The table lists the band gap and volume per atom of 10 crystals that contain zinc, which we calculate with r2SCAN in VASP. The column of mean atomic masses needs no calculation, since the formula fixes it.

<table>
<tr><th>crystal</th><th>mean atomic mass (u)</th><th>band gap (eV)</th><th>volume per atom (Å³)</th></tr>
<tr><td>ZnCd3PbTe4Se (C222)</td><td>119.9</td><td>0.528</td><td>34.72</td></tr>
<tr><td>ZnPbTeS (P4/mmm)</td><td>108.1</td><td>0.000</td><td>25.68</td></tr>
<tr><td>Mg3Zn2Hg3S8 (C2/m)</td><td>66.4</td><td>1.875</td><td>20.68</td></tr>
<tr><td>Zn3SnO (Pm-3m)</td><td>66.2</td><td>0.000</td><td>15.68</td></tr>
<tr><td>ZnCu (Fd-3m)</td><td>64.5</td><td>0.000</td><td>12.53</td></tr>
<tr><td>MgZn5Se3S3 (P3m1)</td><td>57.0</td><td>2.180</td><td>21.66</td></tr>
<tr><td>Mg5ZnSe6 (Cmmm)</td><td>55.1</td><td>1.141</td><td>20.15</td></tr>
<tr><td>ZnSnN2 (Pm)</td><td>53.0</td><td>0.000</td><td>13.59</td></tr>
<tr><td>MgZn3Si2Ge2N8 (P1)</td><td>33.4</td><td>3.329</td><td>10.90</td></tr>
<tr><td>ZnSO4 (F-43m)</td><td>26.9</td><td>5.307</td><td>19.61</td></tr>
</table>

The volume per atom ranges from 10.90 Å³ for MgZn3Si2Ge2N8 to 34.72 Å³ for ZnCd3PbTe4Se. We see mean atomic mass and volume per atom move together in most rows: a crystal with a higher mean atomic mass usually has a larger volume per atom. ZnCu and ZnSO4 go against this tendency. The mean atomic mass of ZnCu is higher (64.5 u against 26.9 u), yet its volume per atom is smaller (12.53 Å³ against 19.61 Å³). A second exception involves Zn3SnO and MgZn5Se3S3: Zn3SnO has the higher mean atomic mass (66.2 u against 57.0 u), yet its volume per atom is smaller than that of MgZn5Se3S3 (15.68 Å³ against 21.66 Å³). The mean volume per atom comes to 25.51 Å³ for the 3 crystals that contain selenium and to 16.95 Å³ for the others.